Each row of the table is one of 8 crystals that contain indium. The formation energy and volume per atom are given for each. The calculations used MACE-MPA-0+D3(BJ) and were run in MACE.

| crystal | structure | formation energy (eV/atom) | volume per atom (Å³) |
|---|---|---|---|
| In2SeS | Pmn2_1 | -0.5554 | 24.7 |
| In8Se7S | R3m | -0.5160 | 29.9 |
| In2TeSe | Cm | -0.3785 | 32.7 |
| AlInP2 | F-43m | -0.3492 | 22.9 |
| Sr2In2O5 | Ima2 | -2.3426 | 15.8 |
| Al2GaInO6 | R3 | -2.5598 | 9.8 |
| ScAlIn2N4 | P-42m | -0.7914 | 13.8 |
| Lu2GaInO6 | P-6m2 | -2.9150 | 12.8 |

For AlInP2 the formation energy is -0.3492 eV/atom. No crystal in the table goes above that. For Lu2GaInO6 it is -2.9150 eV/atom, and none goes below. There is a trend here. As the formation energy goes up, the volume per atom tends to go up too. Expect some exceptions.

Here is a case that breaks the rule. AlInP2 has a formation energy of -0.3492 eV/atom, In8Se7S one of -0.5160 eV/atom. So the formation energy is higher for AlInP2. Its volume per atom is 22.9 Å³, though, and that is smaller than 29.9 Å³ for In8Se7S. Look at the 3 crystals that contain oxygen. On average their formation energy is -2.6058 eV/atom. For all the others it is -0.5181 eV/atom. Keep in mind that not every crystal here has been made. Some exist only on paper, and the calculations cannot tell which.